Calculated work function and density of states near the Fermi level of films with (100) faces

For 9 films with (100) faces, the work function and density of states near the Fermi level were calculated with PBEsol using CP2K and are given below. The crystal structures were relaxed beforehand with PBE.

\begin{tabular}{lrrrr}
\hline
crystal & crystal structure & film & work function (eV) & DOS within 0.2 eV of the Fermi level (states/eV per atom) \\
\hline
NiPtSiGe(100) & P2\_1 & 4.9 Å & 4.8 & 0.4 \\
Zr3Ti2N5(100) & C2/m & 10.6 Å & 3.0 & 0.4 \\
BaAgRhAs2(100) & I-4m2 & 8.9 Å & 3.9 & 0.5 \\
Pt3Te2Se4(100) & C2/m & 10.1 Å & 5.3 & 0.5 \\
ZrGa3(100) & I4/mmm & 5.9 Å & 4.2 & 0.7 \\
BaNiS2(100) & P4/nmm & 8.8 Å & 4.0 & 0.7 \\
IrO2(100) & rutile & 6.8 Å & 6.3 & 0.8 \\
CoPtW2P2(100) & Pmn2\_1 & 4.0 Å & 5.1 & 1.0 \\
NbMo(100) & Cmmm & 4.8 Å & 3.5 & 1.4 \\
\hline
\end{tabular}

IrO2(100) has the largest work function in the table at 6.3 eV, while Zr3Ti2N5(100) has the smallest at 3.0 eV. The density of states near the Fermi level varies without a discernible dependence on the work function. Averaged over the 3 crystals that contain platinum, the work function is 5.1 eV. The remaining crystals average 4.2 eV.